# A table of mean nearest-neighbour distance and maximum zone-centre phonon frequency without LO shift for crystals that contain antimony

The table lists the mean nearest-neighbour distance and maximum zone-centre phonon frequency without LO shift of 7 crystals that contain antimony. All values were calculated with PBEsol in the unnamed code.

| crystal | structure | mean nearest-neighbour distance (Å) | max. phonon at Γ, no LO shift (cm⁻¹) |
|---|---|---|---|
| InSbAsN | R3m | 2.36 | 517.51 |
| Ni3Sb | P6_3/mmc | 2.56 | 266.02 |
| NiAuSnSb | P3m1 | 2.63 | 215.70 |
| In4BSb2P3 | Cm | 2.39 | 633.43 |
| ThSbTe | P4/nmm | 3.18 | 154.90 |
| ScPtSb | half-Heusler | 2.73 | 227.52 |
| InBSbN | P3m1 | 1.89 | 851.53 |

The highest maximum zone-centre phonon frequency without LO shift in the table belongs to InBSbN (851.53 cm⁻¹). The lowest maximum zone-centre phonon frequency without LO shift belongs to ThSbTe (154.90 cm⁻¹). Crystals with a larger mean nearest-neighbour distance tend to have a lower maximum zone-centre phonon frequency without LO shift. Compare In4BSb2P3 with InSbAsN. The mean nearest-neighbour distance of In4BSb2P3 is larger, at 2.39 Å against 2.36 Å. But its maximum zone-centre phonon frequency without LO shift is higher, at 633.43 cm⁻¹ against 517.51 cm⁻¹. The mean maximum zone-centre phonon frequency without LO shift is 667.49 cm⁻¹ among the 3 crystals that contain indium and 216.03 cm⁻¹ among the remaining ones.